Table of band gaps for crystals that contain gallium

We calculated the band gaps of 7 crystals that contain gallium with vdW-DF2. The calculations were run in SIESTA. The results are in the table. The crystal structures were relaxed with r2SCAN+D3(BJ) before these calculations. The mean atomic mass is fixed by the formula. The calculations do not change it.

```
crystal    structure  mean atomic mass (u)  band gap (eV)
ZnGa2S4          R3m                    48          0.000
GaAuO2        P4/mmm                    75          0.000
ZnGa2S4         R-3m                    48          1.101
ZnGa2S4        I-42m                    48          2.072
Ga2SeS          Imm2                    63          1.273
ZnGa2S4          I-4                    48          2.541
Ga2CdSnO6      P-3m1                    47          0.000
```

We see no clear link between the mean atomic mass and the band gap here. We split the table into two groups. The 4 crystals that contain zinc have a mean band gap of 1.429 eV. The others average 0.424 eV.